Transverse speed of sound, elastic constant C44 and band gap of crystals that contain sulfur

This table holds the transverse speed of sound, elastic constant C44 and band gap that I calculated for 14 crystals that contain sulfur. The calculations were done with PBEsol in VASP.

```json
[
  {"crystal": "IrSbS (P2_13)", "transverse speed of sound (km/s)": 3.0, "C44 (GPa)": 81, "band gap (eV)": 1.3},
  {"crystal": "Sc2GeS (R-3m)", "transverse speed of sound (km/s)": 3.1, "C44 (GPa)": 78, "band gap (eV)": 0.0},
  {"crystal": "TiSiS4 (I4_1/amd)", "transverse speed of sound (km/s)": 3.9, "C44 (GPa)": 51, "band gap (eV)": 0.8},
  {"crystal": "Zn2SeS (R-3m)", "transverse speed of sound (km/s)": 2.7, "C44 (GPa)": 45, "band gap (eV)": 0.0},
  {"crystal": "ZrTiS2 (P4mm)", "transverse speed of sound (km/s)": 3.3, "C44 (GPa)": 37, "band gap (eV)": 0.0},
  {"crystal": "PdAsS (P2_13)", "transverse speed of sound (km/s)": 2.5, "C44 (GPa)": 36, "band gap (eV)": 0.0},
  {"crystal": "Al2CdS4 (I-4)", "transverse speed of sound (km/s)": 2.7, "C44 (GPa)": 33, "band gap (eV)": 2.9},
  {"crystal": "SiS2 (I-42d)", "transverse speed of sound (km/s)": 2.9, "C44 (GPa)": 33, "band gap (eV)": 2.9},
  {"crystal": "CeS (rock salt)", "transverse speed of sound (km/s)": 2.9, "C44 (GPa)": 29, "band gap (eV)": 0.0},
  {"crystal": "LaTlS2 (R-3m)", "transverse speed of sound (km/s)": 2.0, "C44 (GPa)": 26, "band gap (eV)": 1.8},
  {"crystal": "CdPb2Te2S (P-3m1)", "transverse speed of sound (km/s)": 1.6, "C44 (GPa)": 25, "band gap (eV)": 0.2},
  {"crystal": "Cd2TeS (I-42d)", "transverse speed of sound (km/s)": 1.7, "C44 (GPa)": 23, "band gap (eV)": 0.7},
  {"crystal": "La2CdS4 (spinel)", "transverse speed of sound (km/s)": 2.0, "C44 (GPa)": 20, "band gap (eV)": 1.0},
  {"crystal": "LiSbS2 (P-3m1)", "transverse speed of sound (km/s)": 2.5, "C44 (GPa)": 19, "band gap (eV)": 0.9}
]
```

The highest transverse speed of sound in the table belongs to TiSiS4 (3.9 km/s), the lowest to CdPb2Te2S (1.6 km/s). Crystals with a higher elastic constant C44 mostly have a higher transverse speed of sound as well. This does not hold for PdAsS and CeS. Although PdAsS has the higher elastic constant C44 (36 GPa against 29 GPa), its transverse speed of sound of 2.5 km/s is lower than that of CeS, 2.9 km/s. Averaged over the 4 crystals that contain cadmium, the transverse speed of sound is 2.0 km/s, against 2.9 km/s for the remaining ones.

As is usual for PBEsol, the calculated band gaps are expected to be smaller than measured ones.